Below are 8 crystals with the zinc-blende structure that contain fluorine. For each one, the table gives density and band gap. The values come from PBE calculations in the unnamed plane-wave code.

| crystal | density (g/cm³) | band gap (eV) |
|---|---|---|
| LiF | 2.07 | 7.65 |
| NaF | 2.04 | 5.45 |
| TaF | 11.09 | 0.00 |
| GaF | 3.19 | 2.72 |
| MgF | 2.22 | 0.00 |
| KF | 1.83 | 5.06 |
| MoF | 6.55 | 0.00 |
| AsF | 3.94 | 0.00 |

Going down a group gives this series: LiF 7.65 eV, NaF 5.45 eV, KF 5.06 eV. Each step decreases the band gap. Compare band gap and density. In most cases, the crystal with the larger band gap has the lower density. Compare LiF with KF. LiF has the larger band gap: 7.65 eV against 5.06 eV. Its density is higher, though: 2.07 g/cm³ against 1.83 g/cm³.